**Calculated in-plane Young's modulus and mean nearest-neighbour distance for sheets that contain niobium**

The table below lists the in-plane Young's modulus and mean nearest-neighbour distance of 9 sheets that contain niobium, all calculated with GFN1-xTB in tblite 0.8.0.

| crystal | in-plane Young's modulus (N/m) | mean nearest-neighbour distance (Å) |
|---|---|---|
| NbWS4 | 72.18 | 2.420 |
| NbWSeS3 | 68.83 | 2.421 |
| NbMoS4 | 66.01 | 2.436 |
| Nb2SeS3 | 44.62 | 2.450 |
| Nb3Se2S4 | 42.79 | 2.462 |
| NbSeS | 38.35 | 2.473 |
| Nb2Se3S | 26.50 | 2.485 |
| NbWSe4 | 58.34 | 2.512 |
| NbSe2 | 4.20 | 2.545 |

Of all entries, NbSe2 shows the largest mean nearest-neighbour distance (2.545 Å). At the other end stands NbWS4, with 2.420 Å. Crystals with a larger mean nearest-neighbour distance tend to have a lower in-plane Young's modulus, although the trend is not without exceptions. NbWSe4 and Nb3Se2S4 run counter to this tendency. NbWSe4 has the larger mean nearest-neighbour distance of the two, 2.512 Å against 2.462 Å, but a higher in-plane Young's modulus, 58.34 N/m against 42.79 N/m.